In the table that follows, each of 11 crystals of space group Pm that contain oxygen is listed with its mean nearest-neighbour distance and density, as calculated in UPET with PET-OMAD-S.

```
crystal       mean nearest-neighbour distance (Å)  density (g/cm³)
WSiO5                                       1.736            5.143
Ta3VO10                                     1.854            6.715
TaNb2AsO10                                  1.861            5.353
Al3GaO6                                     1.879            4.323
HfWO5                                       1.901            7.705
Ta3NbO10                                    1.930            6.853
MgZnO2                                      1.970            4.257
MgZn2CdO4                                   1.991            5.364
Al2In2CdHgO8                                1.997            6.966
BaSrTi2O6                                   2.056            5.642
KNbO3                                       2.075            4.643
```

Of all the crystals in the table, HfWO5 has the highest density, 7.705 g/cm³, and MgZnO2 the lowest, 4.257 g/cm³. Sorting the crystals by density leaves the mean nearest-neighbour distance scattered, so within this table the two are not clearly related.